For 16 crystals of space group P6_3mc, the table gives the band gap and density as obtained from LDA calculations carried out with Quantum ESPRESSO 7.5.

```
crystal  band gap (eV)  density (g/cm³)
WC               0.000            13.93
MoN              0.000             9.45
WSeS             0.768             8.94
HfSiC2           0.970             7.53
SnC              1.091             6.96
NbSeS            0.000             5.75
NiO2             0.749             5.40
NbSiC2           0.000             5.04
TiGeC2           1.126             4.93
TiC              0.000             4.43
ZnS              2.137             4.35
Li2SeO           0.000             3.62
AlB2N3           3.584             3.46
K5AuAsP          0.514             3.41
Na2SeO           0.000             3.36
K2SeO            0.804             3.22
```

Although the density is almost equal for TiC (4.43 g/cm³) and ZnS (4.35 g/cm³), the band gap differs markedly, 0.000 eV against 2.137 eV. Knowing the density of a crystal in this table tells us little about its band gap.